For this exercise, 13 crystals of three elements were calculated with r2SCAN+D4 in the unnamed plane-wave code, and the table gives their band gap, mean nearest-neighbour distance and density. Unlike the other columns, the mean atomic mass comes straight from the formula and not from the calculations.

| crystal | structure | band gap (eV) | mean atomic mass (u) | mean nearest-neighbour distance (Å) | density (g/cm³) |
|---|---|---|---|---|---|
| In2TeS | R3m | 0.68 | 97.3 | 2.690 | 5.163 |
| RbAsF6 | R-3 | 6.69 | 34.3 | 1.890 | 3.869 |
| InCuO2 | P6_3/mmc | 0.70 | 52.6 | 1.913 | 6.441 |
| Al2BN3 | Cmc2_1 | 5.36 | 17.8 | 1.690 | 3.414 |
| CuSiO3 | Pmn2_1 | 0.00 | 27.9 | 1.653 | 3.919 |
| B2PN | Pmn2_1 | 0.53 | 16.7 | 1.677 | 3.221 |
| Mg3Cd3As4 | P-43m | 0.45 | 71.0 | 2.681 | 4.887 |
| Hg2SeS | I-42d | 0.00 | 128.1 | 2.587 | 7.757 |
| AlIn3N4 | P-43m | 0.87 | 53.4 | 2.002 | 6.334 |
| GaCuO2 | P3m1 | 0.00 | 41.3 | 1.885 | 5.835 |
| AlB3N4 | Imm2 | 3.09 | 14.4 | 1.495 | 2.413 |
| LiBiO2 | P4mm | 1.91 | 62.0 | 2.038 | 7.285 |
| CdSiBi2 | I-42d | 0.00 | 139.6 | 2.740 | 6.980 |

On the whole, a larger mean nearest-neighbour distance goes with a higher mean atomic mass in this table. Check In2TeS and Hg2SeS for yourself. In2TeS has the larger mean nearest-neighbour distance (2.690 Å, against 2.587 Å for Hg2SeS), yet its mean atomic mass (97.3 u) is lower than that of Hg2SeS (128.1 u). The largest mean nearest-neighbour distance in the table is that of CdSiBi2, at 2.740 Å. At the other end stands AlB3N4, with 1.495 Å.